**Calculated density of states near the Fermi level and Fermi velocity of crystals that contain niobium**

For 9 crystals that contain niobium, the table reports density of states near the Fermi level and Fermi velocity as obtained from calculations with vdW-DF. These calculations were carried out in SIESTA 5.4.2. The mean atomic mass is included for reference. It is obtained from the formula rather than computed.

```
crystal,DOS within 0.2 eV of the Fermi level (states/eV per atom),mean atomic mass (u),mean Fermi velocity (×10⁵ m/s)
TiNbCN (R3m),0.379,41.70,5.8
TaNb (P2_1/m),1.458,136.93,4.0
ZrNbC2 (P4/mmm),0.332,52.04,6.4
NbRe (Cmme),0.869,139.56,4.8
HfNbC2 (P4/mmm),0.317,73.85,6.7
NbW (Cmme),0.670,138.37,5.9
NbWCN (R3m),0.376,75.69,5.7
ZrNbN2 (P3m1),0.738,53.04,2.8
NbMoCN (R3m),0.429,53.72,4.8
```

Of the crystals listed, TaNb has the highest density of states near the Fermi level, at 1.458 states/eV per atom. The lowest density of states near the Fermi level belongs to HfNbC2, at 0.317 states/eV per atom. Crystals with a higher Fermi velocity tend to have a lower density of states near the Fermi level. One exception concerns NbW and NbWCN. Of the two, NbW has the higher Fermi velocity, at 5.9 ×10⁵ m/s compared with 5.7 ×10⁵ m/s. Its density of states near the Fermi level of 0.670 states/eV per atom is nevertheless higher than the 0.376 states/eV per atom found for NbWCN. Averaged over the 5 crystals that contain carbon, the density of states near the Fermi level is 0.367 states/eV per atom. For the rest of the table the mean is 0.934 states/eV per atom.